Change in volume per atom and distance to the site's neighbours across scandium-doped crystals

So we have 19 scandium-doped crystals. For each, the table shows the change in volume per atom and distance to the site's neighbours, calculated with PBEsol. The code was the unnamed code.

```
crystal     crystal structure                                                                defect  change in volume (%)  mean distance to neighbours (Å)
ZrB2                   P6/mmm                                            Sc-doped, cell of 54 atoms                 -0.17                           2.5152
CdS                 rock salt                                            Sc-doped, cell of 32 atoms                  0.14                           2.6169
Mg2InAgTe4              I-42m                                            Sc-doped, cell of 40 atoms                 -0.07                           2.7718
Hf2TiVSi4                  Pm                                            Sc-doped, cell of 32 atoms                  1.62                           2.7026
ThSi                     Pnma                                            Sc-doped, cell of 32 atoms                 -1.34                           2.9911
TiSi                     Cmmm                                            Sc-doped, cell of 32 atoms                  1.08                           2.7836
TaMo                     Cmmm                                            Sc-doped, cell of 32 atoms                  0.35                           2.8000
TiSi2                    Cmcm                                            Sc-doped, cell of 30 atoms                  1.43                           2.6888
PbTe                rock salt                                            Sc-doped, cell of 32 atoms                 -1.38                           2.9985
HfTi2WO8                   Pm                                            Sc-doped, cell of 48 atoms                  3.08                           2.0709
ZnTe                 wurtzite                                            Sc-doped, cell of 36 atoms                  2.08                           2.7873
SrTiO3       cubic perovskite                                            Sc-doped, cell of 40 atoms                 -1.00                           2.6547
TiSiC2                    R3m    Sc-doped, −1% biaxial strain in the (0001) plane, cell of 64 atoms                  0.42                           2.1359
YTaO4                    P2/c                                            Sc-doped, cell of 24 atoms                 -1.43                           2.3096
CaHgSO                 P6_3mc  Sc-doped, +1.6% biaxial strain in the (0001) plane, cell of 32 atoms                 -0.30                           2.0321
Zr2Hf3Sn                 Pmm2                                            Sc-doped, cell of 24 atoms                 -0.02                           3.1286
TiTaC                    Imma                                            Sc-doped, cell of 24 atoms                  1.57                           2.2443
Ti4As3                  I-43d                                            Sc-doped, cell of 28 atoms                  1.12                           2.7663
LiNbO3                    R3c                                            Sc-doped, cell of 40 atoms                  2.03                           2.1204
```

- For the change in volume per atom, the two ends are Sc-doped HfTi2WO8 at 3.08 % and Sc-doped YTaO4 at -1.43 %.
- In this set of crystals, the distance to the site's neighbours and the change in volume per atom don't show a clear connection.
- Average the change in volume per atom over the 3 crystals that contain hafnium. You get 1.56 %. Over the rest, 0.28 %.